# Films that contain strontium and their calculated mean nearest-neighbour distance and surface energy

This table reports calculated mean nearest-neighbour distance and surface energy for 12 films that contain strontium. The calculations used PBEsol in the unnamed plane-wave code.

```
crystal,crystal structure,film,mean nearest-neighbour distance (Å),surface energy (J/m²)
Sr2HfSiO6(110),Fm-3m,5.5 Å,1.917,2.27
SrTiO3(100),I4/mcm,8.2 Å,1.991,1.13
SrCa2F6(10-10),P-3m1,6.8 Å,2.230,0.69
Sr2N(11-20),R-3m,9.5 Å,2.406,0.65
SrPdP(11-20),P6_3/mmc,4.1 Å,2.528,1.13
SrAgBiSe3(010),P2_1/m,4.2 Å,2.670,0.45
SrAlGe(11-20),P-6m2,6.4 Å,2.726,0.94
SrZnAu5(100),I-4m2,3.6 Å,2.766,1.08
SrCl2(110),fluorite,12.2 Å,2.926,0.31
Sr5TeSe4(100),I4/m,9.9 Å,3.004,0.53
SrLa(11-20),WC type,7.7 Å,3.535,0.61
BaSrCa8(110),P4/m,6.2 Å,3.755,0.57
```

For the majority of entries, a larger mean nearest-neighbour distance is accompanied by a lower surface energy. The tendency does not hold for SrZnAu5(100) relative to Sr2N(11-20): with 2.766 Å against 2.406 Å, SrZnAu5(100) has the larger mean nearest-neighbour distance, but its surface energy of 1.08 J/m² is higher than that of Sr2N(11-20), 0.65 J/m². Among the entries, the highest surface energy belongs to Sr2HfSiO6(110), at 2.27 J/m², and the lowest to SrCl2(110), at 0.31 J/m².